We ran PBEsol in the unnamed plane-wave code on 13 point defects in crystals that contain tin. What came out is the change in volume per atom and distance to the site's neighbours you see in the table.

\begin{tabular}{lrrrr}
\hline
crystal & crystal structure & defect & change in volume (\%) & mean distance to neighbours (Å) \\
\hline
Ge7SnC4 & Cm & 25\% Ga & 9.924 & 2.3561 \\
Sc2Au2GeSn & P-4m2 & 12.5\% Pb & 3.857 & 2.9787 \\
Al2Ga2SnO8 & C2/m & 2.5\% Cl & 2.803 & 2.4146 \\
SnSiO4 & Cmmm & Bi-doped, cell of 48 atoms & 1.861 & 2.1566 \\
Si2GeSnC2 & P3m1 & In-doped, cell of 36 atoms & 1.206 & 2.1848 \\
Ca3SnO & Pm-3m & Bi-doped, cell of 40 atoms & 0.322 & 3.4180 \\
ThPdSn & half-Heusler & La-doped, cell of 24 atoms & 0.184 & 2.9683 \\
Cu3Sn & P6\_3/mmc & 5.56\% Co & -0.833 & 2.6625 \\
SiSn6O8 & F-43m & 8.33\% Bi & -0.910 & 2.1675 \\
Pt2Sn3 & P6\_3/mmc & 4.17\% Al & -1.032 & 2.9648 \\
Cu2ZnSnSe4 & I-4 & 20\% Cr & -1.863 & 2.3609 \\
HfSn3O8 & C222 & Si-doped, cell of 48 atoms & -2.466 & 1.8586 \\
Sn3P2N2 & P2\_1/m & C-doped, cell of 28 atoms & -3.156 & 2.3708 \\
\hline
\end{tabular}

The distance to the site's neighbours doesn't tell you much about the change in volume per atom here. They aren't related in any clear way. Compare Al2Ga2SnO8 with 2.5% Cl and C-doped Sn3P2N2. The distance to the site's neighbours is almost the same, 2.4146 Å and 2.3708 Å. The change in volume per atom isn't: 2.803 % against -3.156 %.